Using PBE within VASP 6.6.1, we calculated the mean nearest-neighbour distances of 11 crystals that contain indium. The results are collected in the table. Values of the mean atomic mass follow from the formula of each crystal and are not calculation results.

| crystal | mean atomic mass (u) | mean nearest-neighbour distance (Å) |
|---|---|---|
| InTlIBr (P4mm) | 131.50 | 3.4525 |
| CaIn (CsCl type) | 77.45 | 3.3516 |
| ZnIn3Pt2 (R3m) | 133.33 | 2.7164 |
| In2GeI3Cl3 (R3m) | 87.70 | 2.6880 |
| AlIn2SbP2 (I4mm) | 73.39 | 2.6242 |
| Ga3In4As5P2 (R3m) | 78.93 | 2.5364 |
| Ga4In4As3P5 (Cm) | 69.86 | 2.4694 |
| Ga3InAs2N2 (Pm) | 62.73 | 2.1253 |
| Al3In2CuO8 (Cm) | 35.87 | 1.9032 |
| InI3O9 (P6_3) | 49.19 | 1.8585 |
| In2Ge2O7 (C2/m) | 44.26 | 1.8380 |

With some exceptions, the crystals with a higher mean atomic mass also show a larger mean nearest-neighbour distance. A counterexample is given by In2GeI3Cl3 and CaIn. With a mean atomic mass of 87.70 u, In2GeI3Cl3 exceeds CaIn (77.45 u) in this respect, but its mean nearest-neighbour distance, 2.6880 Å, is smaller than the 3.3516 Å found for CaIn. Among the crystals considered, InTlIBr has the largest mean nearest-neighbour distance (3.4525 Å), while In2Ge2O7 has the smallest (1.8380 Å).